# Worked example: band gap and electron affinity for films that contain potassium

Below are 6 films that contain potassium. Their band gap and electron affinity were computed at the PBE level with VASP.

| crystal | crystal structure | film | band gap (eV) | electron affinity (eV) |
|---|---|---|---|---|
| KSeClO3(001) | – | 7 Å, Se at the surface | 1.094 | 4.613 |
| RbKLa2Te4(010) | C2/m | 7.1 Å | 1.236 | 2.854 |
| KLi2PS4(100) | I-42m | 13.0 Å | 2.478 | 3.349 |
| KI(110) | CsCl type | 9.2 Å | 2.971 | 2.013 |
| K5BrCl4(11-20) | R-3m | 9.1 Å | 4.041 | 1.582 |
| RbKCl2(110) | P4/mmm | 16.4 Å | 4.759 | 1.297 |

Look at the column for the electron affinity. Its largest entry, 4.613 eV, is that of KSeClO3(001). Its smallest entry, 1.297 eV, is that of RbKCl2(110). The band gap and the electron affinity are roughly opposed here. A larger band gap generally comes with a smaller electron affinity. KLi2PS4(100) and RbKLa2Te4(010) run against this tendency. Although KLi2PS4(100) has the larger band gap (2.478 eV, compared with 1.236 eV for RbKLa2Te4(010)), its electron affinity of 3.349 eV is larger than the 2.854 eV of RbKLa2Te4(010).